Calculations with PBE in SIESTA 5.4.2 supplied the density and lattice parameter a shown here for 6 crystals of space group P4/mmm that contain sulfur. Only the formula is needed for the mean atomic mass, so it is not a result of the calculations.

| crystal | density (g/cm³) | mean atomic mass (u) | a (Å) |
|---|---|---|---|
| SrCaW2S6 | 5.3 | 69 | 4.77 |
| CsCu4S3 | 5.2 | 60 | 3.99 |
| NaBiS2 | 5.2 | 74 | 4.12 |
| RbCu4S3 | 4.9 | 54 | 3.95 |
| NaCu4S3 | 4.7 | 47 | 3.84 |
| KCu4S3 | 4.6 | 49 | 3.91 |

Values of lattice parameter a range from 3.84 Å for NaCu4S3 up to 4.77 Å for SrCaW2S6. As a rule, though not always, the entries with a higher mean atomic mass also show a larger lattice parameter a.

For NaBiS2 (mean atomic mass 74 u, lattice parameter a 4.12 Å) and SrCaW2S6 (mean atomic mass 69 u, lattice parameter a 4.77 Å), the tendency fails: the higher mean atomic mass belongs to NaBiS2, yet its lattice parameter a is smaller. Along the series NaCu4S3 3.84 Å, KCu4S3 3.91 Å, RbCu4S3 3.95 Å, CsCu4S3 3.99 Å, only one element changes, moving down its group, and the lattice parameter a rises at each step.